The table below lists the distance to the site's neighbours and change in volume per atom of 8 point defects in crystals that contain zinc, all calculated with PBEsol in the unnamed code.

| crystal | crystal structure | defect | mean distance to neighbours (Å) | change in volume (%) |
|---|---|---|---|---|
| MgZn2O3 | I-4m2 | Fe-doped, −2.4% biaxial strain in the (001) plane, cell of 54 atoms | 1.94 | 0.25 |
| Zn2Cd2HgS5 | R3m | Cu-doped, cell of 40 atoms | 2.33 | -0.76 |
| Cu2ZnSnS4 | I-42m | Pd-doped, cell of 40 atoms | 2.36 | 0.64 |
| ZnAg2SnS4 | I-42m | Pb-doped, cell of 32 atoms | 2.55 | 0.87 |
| Zn2HgTe2Se | Cm | Al-doped, +4.5% biaxial strain in the (10-10) plane, cell of 24 atoms | 2.56 | -0.60 |
| Zn3HgS4 | P-4m2 | Sb-doped, +1.2% biaxial strain in the (001) plane, cell of 32 atoms | 2.68 | 1.99 |
| Th2Zn | I4/mcm | 25% Cd | 2.75 | 2.66 |
| ZnTe | P6_422 | Hg-doped, cell of 24 atoms | 2.81 | 1.73 |

The distance to the site's neighbours ranges from 1.94 Å for Fe-doped MgZn2O3 to 2.81 Å for Hg-doped ZnTe. The change in volume per atom and the distance to the site's neighbours broadly rise together. Where the change in volume per atom is larger, the distance to the site's neighbours is usually larger too. A counterexample is provided by Pd-doped Cu2ZnSnS4, whose change in volume per atom of 0.64 % is larger than the -0.60 % of Al-doped Zn2HgTe2Se, while its distance to the site's neighbours of 2.36 Å is smaller than that of Al-doped Zn2HgTe2Se, which is 2.56 Å.